Below are 9 crystals of space group P-6. For each one the table gives the elastic constant C33, Debye temperature, mean nearest-neighbour distance and elastic constant C13, as calculated with PET-OMAD-S in UPET.

```
crystal,C33 (GPa),elastic Debye temperature (K),mean nearest-neighbour distance (Å),C13 (GPa)
TaReMoP3,405,430.81,2.4428,212.04
Pt6Si2Ge,238,229.97,2.4537,181.43
TaNbMoP3,399,482.71,2.4811,158.67
Zr2Pd12Si3Ge,203,271.83,2.5769,154.29
Ta3V2WC6,634,493.46,2.0803,148.85
Ta4NbVN6,625,560.79,2.0625,147.62
V3Ga3N8,277,441.25,1.7910,113.43
Hf3Si3N8,350,393.69,1.8272,83.69
Si3Pb3N8,288,410.66,1.8549,42.52
```

Crystals with a higher elastic constant C13 tend to have a larger mean nearest-neighbour distance as well, though there are exceptions. Counterexample: TaReMoP3, elastic constant C13 212.04 GPa, mean nearest-neighbour distance 2.4428 Å, against Zr2Pd12Si3Ge, elastic constant C13 154.29 GPa, mean nearest-neighbour distance 2.5769 Å. The elastic constant C13 is higher for TaReMoP3, the mean nearest-neighbour distance smaller. V3Ga3N8 and Si3Pb3N8 are another exception: V3Ga3N8 has the higher elastic constant C13 (113.43 GPa against 42.52 GPa), yet its mean nearest-neighbour distance is smaller (1.7910 Å against 1.8549 Å). Of all entries, Zr2Pd12Si3Ge has the largest mean nearest-neighbour distance at 2.5769 Å, and V3Ga3N8 has the smallest mean nearest-neighbour distance at 1.7910 Å.